Calculations with r2SCAN+D3(BJ) in the unnamed code gave the density, band gap and volume per atom listed here. The table holds 9 crystals of two elements.

| crystal | structure | density (g/cm³) | band gap (eV) | volume per atom (Å³) |
|---|---|---|---|---|
| CaF2 | fluorite | 3.3 | 8.1 | 13.27 |
| CaO | rock salt | 3.4 | 4.2 | 13.61 |
| MoS2 | P6_3/mmc | 5.0 | 1.0 | 17.89 |
| Hf2Si | I4/mcm | 11.7 | 0.0 | 18.29 |
| PbS | CsCl type | 8.4 | 0.0 | 23.62 |
| TiTe2 | CdI2 type | 6.2 | 0.0 | 27.03 |
| SnSe | Pnma | 6.0 | 1.0 | 27.25 |
| MgI2 | CdI2 type | 4.5 | 4.1 | 34.29 |
| KBr | rock salt | 2.8 | 5.1 | 35.22 |

Density and band gap tend to move in opposite directions. Where the density is higher, the band gap is usually smaller. The tendency does not hold for CaF2 and KBr. The density is 3.3 g/cm³ for CaF2 and 2.8 g/cm³ for KBr. The band gap is 8.1 eV for CaF2 and 5.1 eV for KBr, so larger for CaF2.